**Calculated ionisation energy and mean nearest-neighbour distance of films with (110) faces that contain tellurium**

We report the calculated ionisation energy and mean nearest-neighbour distance of 9 films with (110) faces that contain tellurium. All values come from PBE runs in GPAW 26.7.0.

| crystal | crystal structure | film | ionisation energy (eV) | mean nearest-neighbour distance (Å) |
|---|---|---|---|---|
| MgTe(110) | zinc blende | 16.1 Å | 5.81 | 2.782 |
| Hg3TeS2(110) | – | 7 Å, S at the surface | 5.58 | 2.656 |
| CdTe(110) | zinc blende | 7.0 Å | 5.30 | 2.808 |
| Zn3TeSe2(110) | – | 12 Å, Te at the surface | 5.13 | 2.467 |
| GaCuTe2(110) | I-42d | 4.3 Å | 5.00 | 2.559 |
| HgTe(110) | zinc blende | 9.4 Å | 4.99 | 2.808 |
| Ba2Te3(110) | I4_1md | 9.4 Å | 4.39 | 3.168 |
| SrTe(110) | rock salt | 11.9 Å | 4.06 | 3.289 |
| BaTe(110) | rock salt | 12.5 Å | 3.86 | 3.452 |

The mean nearest-neighbour distance spans from 2.467 Å for Zn3TeSe2(110) to 3.452 Å for BaTe(110). In most cases, the mean nearest-neighbour distance is smaller where the ionisation energy is higher. Compared with Zn3TeSe2(110), MgTe(110) has a higher ionisation energy, 5.81 eV against 5.13 eV, and nevertheless a larger mean nearest-neighbour distance, 2.782 Å against 2.467 Å.